Values of surface energy and mean nearest-neighbour distance are given for 13 films that contain nickel. All were obtained from PET-OMat-S calculations performed with UPET.

| crystal | crystal structure | film | surface energy (J/m²) | mean nearest-neighbour distance (Å) |
|---|---|---|---|---|
| CoNiB2(010) | Pmc2_1 | 11.7 Å | 2.1 | 1.92 |
| Ni2B(101) | I4/mcm | 4.9 Å | 2.3 | 2.03 |
| NiSi2P3(010) | Imm2 | 11.1 Å | 0.8 | 2.25 |
| NiS(110) | rock salt | 9.9 Å | 0.6 | 2.27 |
| NiRuSiGe(001) | P2_1 | 4.7 Å | 1.5 | 2.32 |
| Ni4SiGe(100) | Pmn2_1 | 5.6 Å | 1.8 | 2.33 |
| Ti2NiPtSi2(100) | Pmn2_1 | 5.6 Å | 2.2 | 2.40 |
| FeNi(11-20) | WC type | 3.7 Å | 2.4 | 2.43 |
| Ni5Ag2(100) | C2/m | 10.2 Å | 1.6 | 2.45 |
| Ni2CuRu2(001) | C2/m | 10.8 Å | 3.0 | 2.48 |
| Ni2Pd(001) | C2/c | 10.5 Å | 1.6 | 2.53 |
| NiAu(110) | P4/mmm | 10.4 Å | 1.4 | 2.63 |
| In3Ni2(0001) | P-3m1 | 5.3 Å | 0.9 | 2.66 |

The mean nearest-neighbour distance does not vary in any consistent way with the surface energy among these crystals. The mean nearest-neighbour distance ranges from 1.92 Å for CoNiB2(010) to 2.66 Å for In3Ni2(0001).